The following table summarises the maximum shift of a host atom and defect formation energy of 18 point defects in crystals that contain aluminium, each calculated with PET-OMAD-S as implemented in UPET.

```
crystal,crystal structure,defect,max. shift of a host atom (Å),defect formation energy (eV)
AlGaRu2,P4/mmm,"Al vacancy, cell of 31 atoms",0.03,4.40
AlGaMo6,Pm-3,"Al vacancy, cell of 31 atoms",0.03,4.00
AlPt,CsCl type,"Al-on-Pt antisite, cell of 32 atoms",0.16,3.61
Al2GaSb3,P3m1,"Ga vacancy, cell of 23 atoms",0.42,2.30
Al12Mo,Im-3,"Al interstitial, cell of 27 atoms",2.21,2.16
Ti4Al7Pt,Pmmm,"Ti vacancy (next to 10 Al and 2 Ti), cell of 23 atoms",0.12,2.15
AlGa3P2N2,P3m1,"Ga vacancy (site 1 of 3), cell of 31 atoms",0.44,2.09
AlGa3Sb4,P-43m,"Al vacancy, cell of 31 atoms",0.44,1.98
AlInSbAs,Pmm2,"Al interstitial, cell of 33 atoms",0.10,1.82
Ti2TaAl5,P4/mmm,"Ta vacancy, cell of 31 atoms",0.08,1.34
Al4Ga3P7,R3m,"Cu interstitial, cell of 43 atoms",0.12,0.92
Al3Cu2,C2/m,"Al-on-Cu antisite, cell of 35 atoms",0.15,0.87
AlBSb2,R3m,"B-on-Al antisite, cell of 28 atoms",0.30,0.80
NbAlSiC,R3m,"Al-on-Si antisite, cell of 28 atoms",0.06,0.22
AlCu,R-3m,"Al-on-Cu antisite, cell of 32 atoms",0.08,0.14
AlGaAsN,P3m1,"Ga vacancy (4-fold site), cell of 31 atoms",0.38,0.13
Ti3Al5,Pmmm,"Ti-on-Al antisite (site 1 of 4), cell of 32 atoms",0.03,0.06
AlGaIn2P4,P3m1,"Al-on-In antisite (site 1 of 2), cell of 32 atoms",0.14,-0.80
```

The defect formation energy ranges from −0.80 eV for the Al-on-In antisite in AlGaIn2P4 to 4.40 eV for the Al vacancy in AlGaRu2. Knowing the defect formation energy of a crystal in this set tells one little about its maximum shift of a host atom. The defect formation energy hardly distinguishes the Al interstitial in Al12Mo (2.16 eV) from the Ti vacancy in Ti4Al7Pt (2.15 eV), but the maximum shift of a host atom does: 2.21 Å against 0.12 Å.

We consider neutral defects only, and their energies are for atoms exchanged with the pure elements.